The following table gives calculated values for 11 crystals of space group I-42m that contain tellurium: the density, band gap and lattice parameter a, obtained with PBEsol in GPAW. The mean atomic mass is simply worked out from the formula, not obtained from the calculations.

| crystal | density (g/cm³) | band gap (eV) | a (Å) | mean atomic mass (u) |
|---|---|---|---|---|
| MgZn3Te4 | 5.2 | 1.42 | 6.1564 | 91.4 |
| Zn4Te3Se | 5.7 | 1.16 | 5.9547 | 90.4 |
| MgZn2HgTe4 | 5.9 | 0.96 | 6.2208 | 108.3 |
| AlCd2AgTe4 | 5.7 | 0.87 | 6.3712 | 108.8 |
| Cs2HgSnTe4 | 6.0 | 0.59 | 9.0055 | 136.9 |
| Zn2InAgTe4 | 5.9 | 0.58 | 6.2231 | 108.0 |
| Na2CdSnTe4 | 5.5 | 0.20 | 8.1987 | 98.4 |
| AlAgHg2Te4 | 6.8 | 0.19 | 6.3875 | 130.8 |
| Cu2HgGeTe4 | 6.8 | 0.00 | 6.1329 | 113.8 |
| Tl2NiPbTe4 | 8.7 | 0.00 | 8.2935 | 148.1 |
| In4GeBi2Te | 6.4 | 0.00 | 6.5160 | 134.7 |

With 9.0055 Å, the lattice parameter a of Cs2HgSnTe4 is the largest in the table. The lattice parameter a of Zn4Te3Se, 5.9547 Å, is the smallest. On the whole, the lattice parameter a and the mean atomic mass rise together: where the lattice parameter a is larger, the mean atomic mass is mostly higher too. Not every pair follows the tendency. Na2CdSnTe4 has the larger lattice parameter a (8.1987 Å, compared with 6.1329 Å for Cu2HgGeTe4), yet its mean atomic mass is lower (98.4 u, compared with 113.8 u). Although Na2CdSnTe4 and Tl2NiPbTe4 are nearly equal in lattice parameter a, 8.1987 Å against 8.2935 Å, they differ clearly in mean atomic mass, 98.4 u against 148.1 u.